I ran PET-OMat-S calculations in UPET on 11 crystals that contain platinum, and the table below collects their formation energy and density.

```json
[
  {"crystal": "CoNiPt2 (Cmmm)", "formation energy (eV/atom)": -0.0936, "density (g/cm³)": 15.76},
  {"crystal": "Ni4PdPt2 (R3m)", "formation energy (eV/atom)": 0.0355, "density (g/cm³)": 13.23},
  {"crystal": "InPt2As (Pmn2_1)", "formation energy (eV/atom)": -0.3917, "density (g/cm³)": 13.05},
  {"crystal": "Pd3Pt3SiGe2 (Pm)", "formation energy (eV/atom)": -0.5398, "density (g/cm³)": 12.88},
  {"crystal": "PtMo3 (Cu3Au type)", "formation energy (eV/atom)": -0.0952, "density (g/cm³)": 12.88},
  {"crystal": "VNiPt (Imm2)", "formation energy (eV/atom)": -0.4311, "density (g/cm³)": 12.88},
  {"crystal": "Al2PtIr (P4/mmm)", "formation energy (eV/atom)": -0.9393, "density (g/cm³)": 12.84},
  {"crystal": "InPtSn (Pmmn)", "formation energy (eV/atom)": -0.4853, "density (g/cm³)": 10.38},
  {"crystal": "Al3Co3CuPt (P4mm)", "formation energy (eV/atom)": -0.4933, "density (g/cm³)": 8.79},
  {"crystal": "Al5Ni2PtRu2 (P4/mmm)", "formation energy (eV/atom)": -0.7206, "density (g/cm³)": 8.15},
  {"crystal": "ZrTi2PtSi4 (Pm)", "formation energy (eV/atom)": -0.6360, "density (g/cm³)": 6.55}
]
```

Where the formation energy is higher, the density is usually higher too. Compare InPtSn with Pd3Pt3SiGe2: InPtSn has the higher formation energy (−0.4853 eV/atom versus −0.5398 eV/atom), but a density (10.38 g/cm³) that is lower than that of Pd3Pt3SiGe2 (12.88 g/cm³). A second exception: Al3Co3CuPt has the higher formation energy (−0.4933 eV/atom against −0.9393 eV/atom for Al2PtIr), yet its density is lower (8.79 g/cm³ against 12.84 g/cm³).